The table summarizes the work function and density of states near the Fermi level computed for 13 films that contain tantalum, using the rev-vdW-DF2 method as implemented in CP2K 2026.2. The geometries used here were obtained from an earlier relaxation with PBE.

```
crystal          crystal structure                    film  work function (eV)  DOS within 0.2 eV of the Fermi level (states/eV per atom)
TaWMo(11-20)                  P3m1                  11.3 Å               4.952                                                       0.67
TiTaSi2(11-20)                R-3m                   3.6 Å               4.632                                                       0.65
TaNbAl6(010)                  C2/m                   9.6 Å               4.655                                                       0.45
TaMoN2(11-20)             P6_3/mmc                   4.4 Å               4.217                                                       0.81
TaNb2N3(010)                  Amm2                   8.9 Å               4.514                                                       0.54
TaW2N3(11-20)                P-6m2                   4.4 Å               4.441                                                       0.72
TiTaNb2Tc4(110)                  –  9 Å, Ti at the surface               4.698                                                       0.86
ZrTaNb2Tc4(110)                  –  9 Å, Zr at the surface               4.630                                                       0.95
TaNbN2(100)                   Imm2                   7.4 Å               4.465                                                       0.52
TaSiC2(11-20)                  R3m                   9.6 Å               4.283                                                       0.25
Ta2NbV2C5(010)                Immm                   4.4 Å               3.897                                                       0.47
Ta2Se(100)                  P4/nmm                   5.0 Å               4.020                                                       0.69
TaNbAsP(010)                  Imm2                   6.9 Å               4.919                                                       0.52
```

The upper end of the work function range is occupied by TaWMo(11-20) (4.952 eV) and the lower end by Ta2NbV2C5(010) (3.897 eV). The work functions are not ordered in any evident manner by the densities of states near the Fermi level.